Below, the band gap, electron affinity and ionisation energy of 11 sheets that contain selenium are shown. These values were obtained from PBEsol+D3(BJ) calculations in SIESTA. For the structures, an earlier relaxation with PBE+D3(BJ) was used.

| crystal | form | band gap (eV) | electron affinity (eV) | ionisation energy (eV) |
|---|---|---|---|---|
| Sb2Te2Se | 2 layers | 0.401 | 4.37 | 4.77 |
| BiSb3Te4Se2 | 2 layers | 0.424 | 4.50 | 4.92 |
| BiSbTe2Se | 3 layers | 0.394 | 4.60 | 5.00 |
| Sb2Se3 | 3 layers | 0.756 | 4.32 | 5.08 |
| BiSbTeSe2 | 3 layers | 0.485 | 4.90 | 5.39 |
| InSe | 3 layers | 0.799 | 4.63 | 5.43 |
| GaSe | 2 layers | 1.506 | 3.95 | 5.45 |
| GaInSe2 | 4 layers | 0.711 | 4.78 | 5.49 |
| InCuP2Se6 | 2 layers | 0.803 | 4.87 | 5.68 |
| In8Te2Se5S | single layer | 1.575 | 4.30 | 5.87 |
| SnSeS | 2 layers | 0.841 | 5.33 | 6.17 |

The ionisation energy and the band gap tend to rise together. A higher ionisation energy is mostly found with a larger band gap. One exception is GaInSe2 compared with InSe: GaInSe2 has the higher ionisation energy of the two (5.49 eV against 5.43 eV), yet its band gap is smaller (0.711 eV against 0.799 eV).